The table below lists the lattice parameter a, density and formation energy of 9 crystals of the CsCl type that contain platinum, calculated with PBE in Quantum ESPRESSO. The mean atomic mass in the table is not a calculated result but follows directly from the chemical formula.

| crystal | a (Å) | mean atomic mass (u) | density (g/cm³) | formation energy (eV/atom) |
|---|---|---|---|---|
| PtIr | 3.13 | 194 | 20.935 | 0.397 |
| AuPt | 3.22 | 196 | 19.443 | 0.122 |
| CoPt | 3.01 | 127 | 15.456 | 0.090 |
| NiPt | 2.98 | 127 | 15.869 | -0.005 |
| FePt | 3.06 | 125 | 14.601 | -0.073 |
| LiPt | 2.95 | 101 | 13.079 | -0.486 |
| TiPt | 3.18 | 121 | 12.588 | -0.782 |
| AlPt | 3.09 | 111 | 12.520 | -0.915 |
| ZrPt | 3.35 | 143 | 12.629 | -0.920 |

The formation energy and the density show a broad tendency to go together. Crystals with a higher formation energy mostly also have a higher density. The trend does not hold for all pairs. The formation energy of CoPt is higher than that of NiPt (0.090 eV/atom against -0.005 eV/atom), but its density is lower (15.456 g/cm³ against 15.869 g/cm³). The crystals PtIr and AlPt mark the two ends of the range in density, with 20.935 g/cm³ and 12.520 g/cm³, respectively.